The following table holds 6 crystals that contain hafnium. For each of them the product of resistivity and mean free path, c-axis Drude plasma energy and mean nearest-neighbour distance were calculated with PBEsol, and the program used was VASP 6.6.1.

| crystal | structure | resistivity × mean free path (×10⁻¹⁶ Ω m²) | c-axis Drude plasma energy (eV) | mean nearest-neighbour distance (Å) |
|---|---|---|---|---|
| ZrHfCN | R3m | 10.43 | 6.5 | 2.281 |
| HfTiCN | P4/mmm | 10.20 | 6.1 | 2.197 |
| HfTi2C2N | P-3m1 | 12.91 | 4.8 | 2.166 |
| ZrHf2CN2 | I4/mmm | 10.50 | 4.7 | 2.260 |
| Hf3N2 | R-3m | 21.48 | 3.8 | 2.248 |
| HfTi | P-3m1 | 14.11 | 3.2 | 2.887 |

The product of resistivity and mean free path and the c-axis Drude plasma energy tend to move in opposite directions: crystals with a larger product of resistivity and mean free path usually have a lower c-axis Drude plasma energy. One exception: ZrHfCN has a larger product of resistivity and mean free path than HfTiCN (10.43 ×10⁻¹⁶ Ω m² against 10.20 ×10⁻¹⁶ Ω m²), while its c-axis Drude plasma energy is higher (6.5 eV against 6.1 eV). Of all the crystals in the table, Hf3N2 has the largest product of resistivity and mean free path, 21.48 ×10⁻¹⁶ Ω m², and HfTiCN the smallest, 10.20 ×10⁻¹⁶ Ω m². Some of these crystals exist only on paper, and calculations like these do not show which of them can be made.